We use Quantum ESPRESSO 7.5 to calculate, with PBEsol, the formation energies of 12 crystals of space group Pm. The table collects the results. The formula fixes the mean atomic mass, so no calculation enters it.

```
crystal,mean atomic mass (u),formation energy (eV/atom)
AlGaSbP,62.4,-0.2355
Zn2Hg4Te3Se3,129.4,-0.2485
Al4GaIn5P10,53.1,-0.3475
Fe3CoSe2S2,56.1,-0.3562
Al3Ga3As5N,56.6,-0.3720
MgCdCu4Si2Se8,67.4,-0.4358
Zr2TiPdSi4,56.1,-0.7283
ZrTiSiGe,60.0,-0.8293
NbV2CN2,39.1,-0.8652
SiGe2SnO8,35.0,-1.9479
Ba3PbS4O12,47.0,-2.0408
Y2Ti4AgAuO12,43.3,-2.7187
```

The formation energy and the mean atomic mass mostly go up together in this table. The tendency fails for Al4GaIn5P10 against ZrTiSiGe: the formation energy of Al4GaIn5P10 is higher (−0.3475 eV/atom versus −0.8293 eV/atom), and still its mean atomic mass is lower (53.1 u versus 60.0 u). We find the highest formation energy for AlGaSbP, at −0.2355 eV/atom, and the lowest formation energy for Y2Ti4AgAuO12, at −2.7187 eV/atom. If we take the 3 crystals that contain oxygen, their formation energy averages −2.2358 eV/atom. The rest average −0.4909 eV/atom. Calculations of this kind do not tell us whether all of these crystals can be made. Some of them exist only on paper.